### Table of maximum atomic spin moment and gap between filled and empty levels for point defects in crystals that contain oxygen

For 11 point defects in crystals that contain oxygen we computed the maximum atomic spin moment and gap between filled and empty levels with HSEsol in the unnamed plane-wave code, and the results are collected in the table. We did not relax the structures with the same method. They had been relaxed with PBE before these calculations.

| crystal | crystal structure | defect | max. spin moment of an atom (μB) | gap between filled and empty levels (eV) |
|---|---|---|---|---|
| In4AsPO10 | P1 | In vacancy (site 4 of 4), cell of 31 atoms | 0.09 | 0.659 |
| MgTiO3 | R-3 | Li-doped, cell of 40 atoms | 0.10 | 0.000 |
| LaInCu2O4 | C2/m | 12.5% N, +2% biaxial strain in the (001) plane | 0.42 | 1.466 |
| MgZn4CdO6 | Cm | Zn vacancy (site 3 of 4), cell of 35 atoms | 0.49 | 0.000 |
| MgZn3O4 | I222 | N-doped, −1.5% biaxial strain in the (100) plane, cell of 32 atoms | 0.58 | 1.428 |
| Sc2GaInO6 | Cm | N-doped, cell of 30 atoms | 0.62 | 2.584 |
| HfGeO4 | Cmmm | Ge vacancy, cell of 47 atoms | 0.67 | 0.611 |
| V2ZnO6 | C2 | O vacancy (site 2 of 3), cell of 35 atoms | 0.69 | 1.195 |
| NaLiTaNbO6 | R3 | Co-doped, cell of 40 atoms | 2.11 | 0.825 |
| NaLiCr2O4 | P-1 | Pb-doped, cell of 32 atoms | 2.50 | 0.949 |
| HfZnFe2O6 | R3 | O vacancy (site 2 of 2), cell of 39 atoms | 3.95 | 1.153 |

Among these crystals, the In vacancy in In4AsPO10 has the smallest maximum atomic spin moment, 0.09 μB, while the O vacancy in HfZnFe2O6 has the largest maximum atomic spin moment, 3.95 μB. For this set of crystals there is no obvious connection between the gap between filled and empty levels and the maximum atomic spin moment.